Calculations with PBE, performed in Quantum ESPRESSO 7.5, yield the mean nearest-neighbour distance and formation energy of the 11 crystals of space group I4_1/amd listed below. Unlike the other columns, the mean atomic mass is obtained from the formula and not from calculation.

```
crystal  mean nearest-neighbour distance (Å)  formation energy (eV/atom)  mean atomic mass (u)
LiAg                                   2.808                       −0.20                 57.41
ScZn2                                  2.761                       −0.24                 58.57
MoB                                    2.094                       −0.51                 53.38
CrB                                    1.967                       −0.53                 31.40
Ti2N                                   2.051                       −1.32                 36.58
HfNbN2                                 2.228                       −1.37                 74.85
NaScSe2                                2.712                       −1.50                 56.47
ZrHfN2                                 2.258                       −1.74                 74.43
ScAsO4                                 1.801                       −2.17                 30.65
LiCrF4                                 1.884                       −2.57                 22.49
LiMnF4                                 1.872                       −2.58                 22.98
```

The mean nearest-neighbour distance ranges from 1.801 Å for ScAsO4 to 2.808 Å for LiAg. The mean nearest-neighbour distance and the mean atomic mass tend to rise together across the table. A counterexample is provided by LiAg and HfNbN2. The mean nearest-neighbour distance is 2.808 Å for LiAg and 2.228 Å for HfNbN2, so that of LiAg is larger. The mean atomic mass is 57.41 u for LiAg and 74.85 u for HfNbN2, so that of LiAg is lower.